Effective hole mass and shear modulus of crystals of space group P4/mmm

Here we list 6 crystals of space group P4/mmm together with their effective hole mass and shear modulus. The values are results of PBEsol calculations that we run in VASP.

| crystal | hole mass (mₑ) | shear modulus (GPa) |
|---|---|---|
| RbLiI2 | 0.8 | 7 |
| Tl2IBr | 0.3 | 7 |
| BaLi4Se2I2 | 0.7 | 10 |
| NbGaPb2O6 | 0.5 | 92 |
| Ca2ZrTiO6 | 1.4 | 96 |
| LuMgNO | 0.2 | 130 |

Sorting by effective hole mass does not bring the shear modulus values into any clear order. Calculations of this kind do not show whether all of these crystals can be made, and some of them exist only on paper.